# Crystals of space group Pm: computed formation energy and mean nearest-neighbour distance

We calculated the formation energy and mean nearest-neighbour distance of 8 crystals of space group Pm. The method was PBE+D3(BJ), and the program was VASP. The results are in the table. The mean atomic mass in the table followed directly from each formula.

```
crystal       mean atomic mass (u)  formation energy (eV/atom)  mean nearest-neighbour distance (Å)
Nb2Bi2Te3Se5                   115                     -0.3650                                2.678
Re2Mo2Te5S3                    108                     -0.3244                                2.521
ZrSnSe2S2                       72                     -0.9128                                2.585
W2Mo2SeS7                       72                     -0.9331                                2.412
Zr2Sn2Se3S5                     68                     -0.9363                                2.566
Mo4Se3S5                        65                     -0.8776                                2.431
TiMo3Se4S4                      65                     -0.8873                                2.442
VWMo2S8                         57                     -0.8273                                2.383
```

Nb2Bi2Te3Se5 had the largest mean nearest-neighbour distance in the table, 2.678 Å. VWMo2S8 had the smallest, 2.383 Å. A higher mean atomic mass generally went with a larger mean nearest-neighbour distance. This was a tendency, not a strict rule. An exception appeared with W2Mo2SeS7. Its mean atomic mass of 72 u exceeded the 65 u of TiMo3Se4S4. Its mean nearest-neighbour distance of 2.412 Å was nonetheless smaller than that of TiMo3Se4S4, which was 2.442 Å. Whether each crystal can be made was not settled by these calculations. Some are paper crystals only.